**A computational survey of surface energy and mean nearest-neighbour distance in films with (11-20) faces that contain silver**

Using EAM within LAMMPS, we calculated the surface energy and mean nearest-neighbour distance of 8 films with (11-20) faces that contain silver. The results are collected in the table.

```
crystal,crystal structure,film,surface energy (J/m²),mean nearest-neighbour distance (Å)
AgPt(11-20),WC type,7.0 Å,1.825,2.637
Cu2Ag(11-20),P-3m1,4.0 Å,1.427,2.532
CoCu2Ag(11-20),P-6m2,7.8 Å,1.409,2.509
Al2NiAg(11-20),R3m,4.3 Å,1.268,2.621
NiAg(11-20),WC type,6.7 Å,1.199,2.543
AgAu2(11-20),P-3m1,4.3 Å,1.136,2.691
Ag3Au(11-20),R-3m,7.4 Å,1.100,2.782
Al5Ag2(11-20),R-3m,7.2 Å,1.066,2.783
```

The highest surface energy in the table, 1.825 J/m², belongs to AgPt(11-20), and the lowest, 1.066 J/m², to Al5Ag2(11-20). Crystals with a larger mean nearest-neighbour distance tend to have a lower surface energy. A counterexample is given by AgPt(11-20) and CoCu2Ag(11-20). With a mean nearest-neighbour distance of 2.637 Å, AgPt(11-20) exceeds CoCu2Ag(11-20) (2.509 Å) in this respect, but its surface energy, 1.825 J/m², is higher than the 1.409 J/m² found for CoCu2Ag(11-20).